### Crystals that contain tellurium: elastic constant C44, Poisson's ratio and formation energy

Each row of the table is one of 12 crystals that contain tellurium. The columns give the elastic constant C44, Poisson's ratio and formation energy. These are results of WC calculations in SIESTA 5.4.2.

| crystal | structure | C44 (GPa) | Poisson's ratio | formation energy (eV/atom) |
|---|---|---|---|---|
| Sn3Te2S | P-3m1 | 51.42 | 0.2536 | −0.38 |
| Pb3Te2S | P-3m1 | 47.67 | 0.2623 | −0.47 |
| ZnTe | zinc blende | 30.43 | 0.3139 | −0.25 |
| ZrRuTe | half-Heusler | 61.78 | 0.3150 | −0.68 |
| HfRuTe | half-Heusler | 57.14 | 0.3230 | −0.58 |
| Zn3TeS2 | I-4m2 | 32.70 | 0.3299 | −0.59 |
| Cu2HgSiTe4 | I-42m | 27.37 | 0.3338 | −0.01 |
| HgTe | wurtzite | 10.78 | 0.3645 | −0.15 |
| Mg2HgTe2Se | P3m1 | 9.61 | 0.3657 | −0.70 |
| MgHgTe2 | P3m1 | 8.99 | 0.3671 | −0.48 |
| HgPb2Te3 | P-3m1 | 14.10 | 0.3857 | −0.29 |
| Hg3TeS2 | I-4m2 | 20.81 | 0.3876 | −0.23 |

Crystals with a higher elastic constant C44 mostly have a lower Poisson's ratio. Not every pair follows the trend. For Hg3TeS2, the elastic constant C44 is 20.81 GPa and the Poisson's ratio is 0.3876. For Mg2HgTe2Se, they are 9.61 GPa and 0.3657. So Hg3TeS2 has the higher elastic constant C44 but the higher Poisson's ratio.

No crystal in the table has an elastic constant C44 above that of ZrRuTe, which is 61.78 GPa. No crystal has one below that of MgHgTe2, which is 8.99 GPa. Take the 6 crystals that contain mercury. Their elastic constants C44 average 15.28 GPa. The remaining crystals average 46.86 GPa.